### Results for crystals that contain silicon: elastic constant C11 and elastic constant C12

Calculated elastic constant C11 and elastic constant C12 (method PET-MAD-S 1.6, code UPET 0.3.1) are tabulated for 13 crystals that contain silicon.

| crystal | C11 (GPa) | C12 (GPa) |
|---|---|---|
| ZrSi5N8 (I-4) | 265 | 299 |
| CdMoSiO6 (P312) | 321 | 171 |
| V3W2MoSi3 (I4mm) | 328 | 117 |
| Hf2CuAuSi4 (P-4m2) | 223 | 99 |
| ZrSiSnC (P3m1) | 124 | 76 |
| HfSi2Ge2C (P3m1) | 177 | 69 |
| SiSnPb2As4 (I-4) | 86 | 54 |
| Y3Ag3SiPb2 (P-62m) | 125 | 52 |
| Cu2HgSiSe4 (I-4) | 81 | 52 |
| SiGe9 (R3m) | 120 | 39 |
| Si4GeSn5 (R3m) | 88 | 34 |
| SiSn3Pb (R3m) | 70 | 30 |
| SiO2 (P4_12_12) | 56 | 4 |

The highest elastic constant C11 belongs to V3W2MoSi3 and the lowest elastic constant C11 to SiO2. Across the table, elastic constant C11 and elastic constant C12 largely rise together. V3W2MoSi3 and ZrSi5N8 do not follow this: V3W2MoSi3 has the higher elastic constant C11 (328 GPa against 265 GPa), but its elastic constant C12 is lower (117 GPa against 299 GPa). SiGe9 versus SiSnPb2As4 is a further counterexample: the elastic constant C11 is higher for SiGe9 (120 GPa against 86 GPa), whereas the elastic constant C12 is lower for SiGe9 (39 GPa against 54 GPa).